We run ABINIT 10.8.3 with revPBE on 12 crystals that contain cadmium and report their calculated band gaps in the table. Before these calculations, we relax the crystal structures with PBE. We derive the mean atomic mass from the formula, not from the calculations.

| crystal | structure | band gap (eV) | mean atomic mass (u) |
|---|---|---|---|
| Mg3CdO4 | Cm | 1.883 | 31.2 |
| CdCuF3 | P2/m | 0.920 | 46.6 |
| CdSnN2 | P-4m2 | 0.000 | 64.8 |
| Mg3Zn2CdSe6 | P3m1 | 1.338 | 65.8 |
| Zn3Cd3Se2S4 | P3m1 | 0.789 | 68.3 |
| ZnCdSeS | R3m | 1.153 | 72.2 |
| Cd2SeS | R3m | 0.691 | 84.0 |
| Zn2Cd3TeSe4 | Cm | 0.698 | 91.1 |
| CdPbS2 | P3m1 | 1.373 | 95.9 |
| CdPbSe2 | P3m1 | 1.114 | 119.4 |
| Cd3Pb2TeSe4 | Cm | 1.165 | 119.5 |
| CdPbTe2 | P3m1 | 0.955 | 143.7 |

The band gap reaches its maximum for Mg3CdO4 (1.883 eV) and its minimum for CdSnN2 (0.000 eV). Across the table, the band gap gives no clear guide to the mean atomic mass. A band gap of 1.153 eV for ZnCdSeS and 1.165 eV for Cd3Pb2TeSe4 puts the two close together, but the mean atomic mass sets them apart: 72.2 u against 119.5 u. Replacing the element by the next one down its group, as in CdPbS2 1.373 eV, CdPbSe2 1.114 eV, CdPbTe2 0.955 eV, decreases the band gap each time.